# Calculated mean nearest-neighbour distance and formation energy of crystals that contain niobium

The table below holds the mean nearest-neighbour distance and formation energy of 10 crystals that contain niobium, obtained from PBEsol calculations performed in VASP. The column of mean atomic mass is derived from the formula alone.

| crystal | structure | mean nearest-neighbour distance (Å) | mean atomic mass (u) | formation energy (eV/atom) |
|---|---|---|---|---|
| Nb3Au | Cmmm | 2.7701 | 118.9 | −0.11 |
| TiNbAl2Ru | I4mm | 2.6459 | 59.2 | −0.39 |
| TiNbSe4 | R-3m | 2.5823 | 76.1 | −0.64 |
| Nb2WCN2 | P-6m2 | 2.1826 | 68.3 | −0.78 |
| TiTa3Nb2C3 | Cm | 2.1436 | 90.3 | −0.63 |
| NbCrC2 | P-6m2 | 2.0991 | 42.2 | −0.07 |
| Ta2NbN3 | Pmm2 | 2.0724 | 82.8 | −1.37 |
| Nb2SnO6 | R3 | 1.9529 | 44.5 | −2.46 |
| CaNb2O6 | C2/m | 1.9139 | 35.8 | −2.97 |
| NbVO4 | Pmma | 1.8589 | 34.6 | −2.49 |

A higher formation energy mostly goes with a larger mean nearest-neighbour distance. Compared with TiNbSe4, NbCrC2 has a higher formation energy, −0.07 eV/atom against −0.64 eV/atom, and nevertheless a smaller mean nearest-neighbour distance, 2.0991 Å against 2.5823 Å. The mean formation energy is −2.64 eV/atom among the 3 crystals that contain oxygen and −0.57 eV/atom among the others.